### Crystals that contain cobalt: density and volume per atom

This entry covers 6 crystals that contain cobalt. Their density and volume per atom were calculated with LDA, using SIESTA.

| crystal | density (g/cm³) | volume per atom (Å³) |
|---|---|---|
| MgCoO2 (R-3m) | 5.37 | 8.91 |
| Al3CoNiCu (Cmcm) | 6.16 | 11.78 |
| ScVMnCo (P4mm) | 6.93 | 12.57 |
| ScNbMnCo (P4mm) | 7.52 | 13.89 |
| Co3PtSiGe3 (Pm) | 9.81 | 13.07 |
| CoPtGe2 (P2_1) | 11.75 | 14.11 |

In this table, the density tends to be higher where the volume per atom is larger. ScNbMnCo has a larger volume per atom than Co3PtSiGe3, at 13.89 Å³ against 13.07 Å³. Yet its density is lower, at 7.52 g/cm³ against 9.81 g/cm³.

The density follows from two numbers: the mean atomic mass and the volume per atom. Mass in u divided by volume in Å³, times 1.6605, gives the density in g/cm³. The volume per atom is largest for CoPtGe2, with 14.11 Å³. It is smallest for MgCoO2, with 8.91 Å³. Whether each of these crystals can be made is not shown by the calculations. Some are known only in theory.